### The densities of states near the Fermi level of crystals of space group P6_3/mmc

Below are calculated values of the densities of states near the Fermi level for 10 crystals of space group P6_3/mmc. The method is TASK, and the program is VASP. The structures used here come from an earlier relaxation with r2SCAN. Unlike the other columns, the mean atomic mass comes from the formula alone.

```
crystal	DOS within 0.2 eV of the Fermi level (states/eV per atom)	mean atomic mass (u)
Mo3Ge	0.54	90
Ru3Ge	1.38	94
CdWN2	0.08	81
Cr3Ge	0.72	57
Os3Ge	1.03	161
Ag3Pd	0.25	108
Ag3Pt	0.25	130
Fe3Ge	0.50	60
MgAg3	0.23	87
V2GaC	0.56	46
```

The data give no clear trend between the mean atomic mass and the density of states near the Fermi level. The density of states near the Fermi level ranges from 0.08 states/eV per atom for CdWN2 to 1.38 states/eV per atom for Ru3Ge. If only the 5 crystals that contain germanium are counted, the mean density of states near the Fermi level is 0.83 states/eV per atom. The other crystals give a mean of 0.27 states/eV per atom.